Calculated volume per atom and formation energy for crystals that contain germanium

What you see in the table are the volume per atom and formation energy of 10 crystals that contain germanium, calculated with r2SCAN using VASP. We didn't compute the mean atomic mass. It is set by the formula of each crystal.

| crystal | mean atomic mass (u) | volume per atom (Å³) | formation energy (eV/atom) |
|---|---|---|---|
| Zr6TiGeO16 (C2) | 38.5 | 11.059 | -3.497 |
| TaSi5Ge3C3 (Cm) | 47.9 | 15.105 | 0.198 |
| Ge2SnTe2Se (P-3m1) | 99.7 | 26.797 | -0.108 |
| Pt8SiGe3 (Pmm2) | 150.6 | 15.614 | -0.273 |
| TiGe (Pnma) | 60.2 | 15.965 | -0.636 |
| Si5Ge3PbC3 (P3m1) | 50.1 | 16.035 | 0.256 |
| SiGeO4 (C222_1) | 27.5 | 14.335 | -2.397 |
| HfTiSiGe (P2_1/m) | 81.8 | 16.444 | -0.735 |
| Hf2SiGeTe8 (Pmmm) | 123.2 | 31.236 | -0.265 |
| Ge4Te2SeS (C2/m) | 82.1 | 23.613 | -0.046 |

- The volume per atom spans from 11.059 Å³ for Zr6TiGeO16 up to 31.236 Å³ for Hf2SiGeTe8.
- Roughly speaking, the crystals that have the larger volume per atom are also the ones with the higher mean atomic mass, though there are exceptions.
- Not every pair fits. For HfTiSiGe the volume per atom is 16.444 Å³ and for Pt8SiGe3 it is 15.614 Å³, so HfTiSiGe is ahead there. Its mean atomic mass, however, is lower: 81.8 u for HfTiSiGe, 150.6 u for Pt8SiGe3.
- If we split the table, the 3 crystals that contain tellurium average 27.215 Å³ in volume per atom, and the others average 14.937 Å³.